### Calculated density and formation energy of crystals that contain iridium

For 12 crystals that contain iridium, density and formation energy were calculated with PBE using Quantum ESPRESSO 7.5. The results are given below.

| crystal | density (g/cm³) | formation energy (eV/atom) |
|---|---|---|
| HfIrRu2O8 (C2/m) | 8.6 | -1.50 |
| CaIrSO2 (P4/mmm) | 6.3 | -1.08 |
| BaMnIrAs2 (I-4m2) | 8.2 | -0.61 |
| Al6Co3AgIr2 (P-3m1) | 8.7 | -0.55 |
| InAgIr4O8 (F-43m) | 10.2 | -0.51 |
| IrRuSi2 (P4/mmm) | 11.1 | -0.44 |
| Al2CuIrRu2 (P4/mmm) | 10.6 | -0.36 |
| SrIr2 (cubic Laves) | 13.5 | -0.25 |
| In2Ir (Fddd) | 11.4 | -0.14 |
| Co3Ir (Pmm2) | 12.8 | 0.02 |
| CoIr3 (Cu3Au type) | 19.4 | 0.06 |
| MgIr3N (Pm-3m) | 14.8 | 0.26 |

Crystals with a higher density tend to have a higher formation energy as well. Compared with CaIrSO2, HfIrRu2O8 has a higher density (8.6 g/cm³ against 6.3 g/cm³) but a lower formation energy (-1.50 eV/atom against -1.08 eV/atom), contrary to the tendency.

Of the crystals listed, 3 contain oxygen. Their mean density is 8.4 g/cm³, against 12.3 g/cm³ for the others. HfIrRu2O8 and Al6Co3AgIr2 have nearly the same density (8.6 g/cm³ and 8.7 g/cm³) but clearly different formation energies (-1.50 eV/atom and -0.55 eV/atom). Of all entries, CoIr3 shows the highest density (19.4 g/cm³) and CaIrSO2 the lowest (6.3 g/cm³).